### Crystals of space group P3m1 that contain nitrogen: calculated density and lattice parameter a

This memo covers 16 crystals of space group P3m1 that contain nitrogen. For each one the table gives the density and lattice parameter a, calculated with LAK in VASP.

```
crystal	density (g/cm³)	a (Å)
TaW2CN2	15.111	2.9366
TiTaNbN3	9.392	3.0845
TaNbN2	9.351	3.1809
In3BN4	6.178	3.4090
ScIn3N4	5.840	3.5829
AlGaIn2N4	5.827	3.3752
AlIn2N3	5.800	3.4250
CdSiSbN	5.170	3.9407
ScInN2	5.040	3.5790
Ga3SbPN	5.012	3.8532
MgSnN2	4.994	3.4407
ScGaN2	4.441	3.4038
Y3Al2BN6	4.138	3.4284
AlGaPN	3.792	3.5002
Sc2BN3	3.214	3.3616
AlBPN	2.965	3.1719
```

The density ranges from 2.965 g/cm³ for AlBPN to 15.111 g/cm³ for TaW2CN2. Within this table, the density does not follow the lattice parameter a in either direction. The 3 crystals that contain tantalum have a mean density of 11.285 g/cm³. For the others the mean is 4.801 g/cm³.